Values of bulk modulus, longitudinal speed of sound and Young's modulus for crystals that contain chromium

This table covers 10 crystals that contain chromium. For each it gives bulk modulus, longitudinal speed of sound and Young's modulus, as calculated with SevenNet-0 using SevenNet.

| crystal | structure | bulk modulus (GPa) | longitudinal speed of sound (km/s) | Young's modulus (GPa) |
|---|---|---|---|---|
| Na2CrCoO4 | P-3m1 | 84 | 5.59 | 98.62 |
| SrCaCr2O4 | I4/mmm | 92 | 5.96 | 127.80 |
| CrFeO3 | R3c | 151 | 6.92 | 170.92 |
| CrMoSi2 | P2_1 | 177 | 5.88 | 85.88 |
| CrInCN | P4/mmm | 196 | 6.45 | 176.17 |
| CrMoN2 | R-3m | 200 | 5.91 | 150.54 |
| Zr2Cr2SiC3 | P3m1 | 217 | 7.39 | 223.02 |
| VCrB2 | P-1 | 287 | 8.44 | 269.96 |
| CrB2 | P6/mmm | 294 | 8.11 | 119.81 |
| NbCr2C3 | P-3m1 | 306 | 7.74 | 215.50 |

NbCr2C3 has the highest bulk modulus in the table, 306 GPa. Na2CrCoO4 has the lowest bulk modulus, 84 GPa. Most pairs of crystals follow one pattern. The one with the higher longitudinal speed of sound also has the higher bulk modulus. This does not hold for CrFeO3 and CrMoN2. CrFeO3 has the higher longitudinal speed of sound of the two, 6.92 km/s against 5.91 km/s. Its bulk modulus of 151 GPa is lower than the 200 GPa of CrMoN2. SrCaCr2O4 against CrMoSi2 is a further exception. For SrCaCr2O4 the longitudinal speed of sound is 5.96 km/s, for CrMoSi2 it is 5.88 km/s, so SrCaCr2O4 has the higher longitudinal speed of sound. The bulk modulus of SrCaCr2O4 is 92 GPa, which is lower than 177 GPa. Of these crystals, 3 contain oxygen. Their mean bulk modulus is 109 GPa, against 240 GPa for the others. These calculations do not tell whether each crystal can be made. Some of them exist only on paper.